This page collects calculated minimum direct gap and density for 13 crystals of three elements. The calculations used PBE+D3(BJ) as implemented in VASP 6.6.1. Only the mean atomic mass is not a calculated value. It is derived from the formula.

| crystal | structure | mean atomic mass (u) | minimum direct gap (eV) | density (g/cm³) |
|---|---|---|---|---|
| Hg2TeO3 | Pma2 | 96.13 | 2.35 | 7.968 |
| MoTeSe | P3m1 | 100.84 | 0.74 | 7.662 |
| Bi5Sb3Se12 | Pm | 117.89 | 0.90 | 7.237 |
| ZrSn3Se8 | P-3m1 | 89.93 | 0.76 | 5.891 |
| ZnCdTe2 | P3m1 | 108.25 | 0.75 | 5.729 |
| ZnSnS3 | R3c | 56.05 | 0.52 | 4.653 |
| Zn4S3O | Cm | 46.71 | 0.79 | 4.444 |
| LiCuBr2 | P-4m2 | 57.57 | 1.84 | 4.369 |
| TiSnS4 | P3m1 | 49.14 | 0.58 | 3.950 |
| LiScBr4 | Cmmm | 61.92 | 2.07 | 3.866 |
| NaBiCl4 | C2/m | 62.29 | 2.78 | 3.695 |
| As2Se3S11 | P-1 | 46.21 | 0.89 | 3.422 |
| VAsO5 | P-1 | 29.41 | 1.44 | 3.273 |

The density mostly follows the mean atomic mass. A crystal whose mean atomic mass is higher usually also has a higher density. An exception appears with NaBiCl4, whose mean atomic mass of 62.29 u exceeds that of Zn4S3O (46.71 u). Its density, 3.695 g/cm³, is nevertheless lower than that of Zn4S3O, 4.444 g/cm³. Density equals mean atomic mass divided by volume per atom. The atoms of NaBiCl4 are heavier than those of Zn4S3O, but they also occupy more space, 27.995 Å³ against 17.455 Å³, which makes NaBiCl4 the less dense of the two. The highest density in the table belongs to Hg2TeO3 (7.968 g/cm³), the lowest to VAsO5 (3.273 g/cm³).